# Substitution energy and density of states near the Fermi level for point defects in crystals that contain tungsten

The table below lists the substitution energy and density of states near the Fermi level of 9 point defects in crystals that contain tungsten. All values were calculated with LDA in GPAW.

```
crystal    crystal structure                      defect  substitution energy (eV)  DOS within 0.4 eV of the Fermi level (states/eV per atom)
ZrTiW2Si4               Pmm2  Sb-doped, cell of 32 atoms                      0.94                                                        0.6
WMoC2                  P-3m1   B-doped, cell of 36 atoms                      0.36                                                        0.3
HfWN                    P31m   B-doped, cell of 27 atoms                      2.54                                                        0.3
WSiGe                   Cmmm  As-doped, cell of 36 atoms                      0.94                                                        0.2
Al10WMo                 P312  Pb-doped, cell of 36 atoms                      2.04                                                        0.2
W2Si3Ge               I4_1md  Sn-doped, cell of 24 atoms                      1.88                                                        0.2
WMoSi3Ge                P4mm  Re-doped, cell of 24 atoms                      0.64                                                        0.2
WSi2                  I4/mmm  As-doped, cell of 27 atoms                      1.26                                                        0.2
NbW2C2N                 P3m1   O-doped, cell of 24 atoms                     −0.95                                                        0.1
```

The highest substitution energy belongs to B-doped HfWN (2.54 eV), and the lowest to O-doped NbW2C2N (−0.95 eV). In this table, the density of states near the Fermi level and the substitution energy are not related in any clear way. For these defect energies, the defects are neutral and the atoms are exchanged with the pure elements.